Crystals of space group Amm2: calculated mean nearest-neighbour distance and formation energy

This table collects PET-OMAD-S results for the mean nearest-neighbour distance and formation energy of 10 crystals of space group Amm2. I performed the calculations with UPET 0.3.1. The mean atomic mass is taken from the formula of each crystal and does not come from the computations.

| crystal | mean nearest-neighbour distance (Å) | formation energy (eV/atom) | mean atomic mass (u) |
|---|---|---|---|
| AlGa3P4 | 2.357 | −0.442 | 45.0 |
| Al4SbP3 | 2.405 | −0.402 | 40.3 |
| AlGaIn2P4 | 2.418 | −0.328 | 56.3 |
| Ti2TaPd3Ge3 | 2.539 | −0.658 | 90.4 |
| Ga4BiSb3 | 2.656 | −0.074 | 106.6 |
| Al2In2As3P | 2.472 | −0.317 | 67.4 |
| In2Cu3Au3 | 2.664 | −0.058 | 126.4 |
| Ta2AsP | 2.530 | −0.693 | 116.9 |
| Al3BSb2As2 | 2.364 | −0.005 | 60.6 |
| AlIn3Sb3As | 2.687 | −0.093 | 101.5 |

In terms of formation energy, Al3BSb2As2 (−0.005 eV/atom) and Ta2AsP (−0.693 eV/atom) mark the two ends of the set. Sorting the crystals by mean nearest-neighbour distance reveals no clear pattern in the formation energy. For AlGa3P4 and Al3BSb2As2, the formation energies (−0.442 eV/atom and −0.005 eV/atom) differ clearly, although the mean nearest-neighbour distances (2.357 Å and 2.364 Å) are nearly the same.